For 12 crystals of three elements I calculated the shear modulus, formation energy, volume per atom and longitudinal speed of sound with SevenNet-l3i5, running the calculations in SevenNet. The results are in the table that follows.

| crystal | structure | shear modulus (GPa) | formation energy (eV/atom) | volume per atom (Å³) | longitudinal speed of sound (km/s) |
|---|---|---|---|---|---|
| FeCo2Pd | P2/m | 72.0 | 0.056 | 12.6 | 5.637 |
| Mn2CoPt | P4/mmm | 65.6 | −0.224 | 13.7 | 4.895 |
| HfRu2W | Pmmm | 21.1 | −0.262 | 16.3 | 4.050 |
| MgGeAs2 | Pna2_1 | 17.0 | −0.280 | 25.6 | 4.413 |
| Al2Cu2Pt | R3m | 48.4 | −0.320 | 14.1 | 4.911 |
| CoPdSi2 | Pmc2_1 | 41.6 | −0.537 | 13.5 | 5.588 |
| TiSn3S8 | R-3m | 20.2 | −0.594 | 23.5 | 4.078 |
| Ta2Al3Ir | P6_3/mmc | 58.1 | −0.605 | 15.6 | 4.814 |
| PdPtSi | Pm | 26.9 | −0.671 | 14.7 | 4.237 |
| Mg2TeSe | P4/mmm | 30.0 | −0.961 | 23.8 | 4.600 |
| NbSbO5 | Cc | 67.1 | −1.905 | 12.3 | 5.989 |
| Ce3ZrO8 | P4/mmm | 75.8 | −3.392 | 13.0 | 6.534 |

In this table I see no clear relation between the longitudinal speed of sound and the formation energy. The formation energy ranges from −3.392 eV/atom for Ce3ZrO8 to 0.056 eV/atom for FeCo2Pd.